Calculated band gaps of crystals of space group R-3m

For 10 crystals of space group R-3m, the band gaps listed here were calculated with mBJ, using VASP. The crystal structures had been relaxed with PBEsol before these calculations. Unlike the other columns, the mean atomic mass comes from the formula, not from the calculations.

```
crystal,band gap (eV),mean atomic mass (u)
Sr2IN,2.661,79.04
ZnSiN2,3.664,30.37
Sc3AlN4,1.203,27.23
Sc3GaN4,1.493,32.58
Ga4InN5,2.121,46.37
ZrTiO4,2.833,33.85
Mg2ScGa3O8,5.466,30.77
LiLuO2,5.768,53.48
Sc3InN4,1.622,38.21
Mg2ZnCdS4,2.693,44.33
```

- Between Sc3AlN4 and LiLuO2 lies the full spread in band gap, from 1.203 eV to 5.768 eV.
- No clear connection between the band gap and the mean atomic mass appears in these data.
- The 3 crystals that contain oxygen have a mean band gap of 4.689 eV, the others one of 2.208 eV.